Calculated density and minimum direct gap of crystals of four elements

Calculations with PBE, carried out in SIESTA, give the density and minimum direct gap of the 19 crystals of four elements listed below.

| crystal | density (g/cm³) | minimum direct gap (eV) |
|---|---|---|
| Ba2Sc3Au3O8 (R32) | 7.273 | 0.2 |
| Al2GaIn2As5 (C2) | 4.613 | 0.5 |
| Y2Sc3InN6 (Cm) | 5.471 | 0.6 |
| Lu2ScInN4 (I-4m2) | 8.974 | 0.7 |
| Y2Sc3Al2N7 (Imm2) | 4.692 | 0.7 |
| BaZnTeSe (R3m) | 5.646 | 1.1 |
| Cs2KInI6 (Fm-3m) | 4.072 | 1.1 |
| Sr3HfSn2O9 (P4/mmm) | 6.405 | 1.6 |
| MgCdSeS (P3m1) | 3.841 | 1.7 |
| CsLiTa2O6 (P4/mmm) | 7.487 | 2.0 |
| TaAlGe2O6 (Fm-3m) | 6.438 | 2.0 |
| Mg3AlGaO6 (R3m) | 3.530 | 2.8 |
| NaGeNO (Pca2_1) | 3.820 | 2.8 |
| Ba2MgWO6 (Fm-3m) | 6.987 | 2.9 |
| SrHf2PbO6 (P4/mmm) | 8.677 | 3.1 |
| SrLa4PbO8 (Amm2) | 6.406 | 3.1 |
| Ba2LuTaO6 (Fm-3m) | 7.982 | 3.4 |
| Sr3Zr2HfO9 (P4/mmm) | 5.862 | 3.6 |
| TaNbAl2O8 (Cm) | 5.145 | 3.7 |

With 8.974 g/cm³, Lu2ScInN4 shows the highest density of the set, whereas Mg3AlGaO6, at 3.530 g/cm³, shows the lowest density. No clear relation between minimum direct gap and density appears in this table. Averaged over the 5 crystals that contain aluminium, the density is 4.884 g/cm³. For the remaining crystals the mean is 6.350 g/cm³. As a rule, volumes calculated with PBE are slightly too large, which leads to densities that are slightly too low.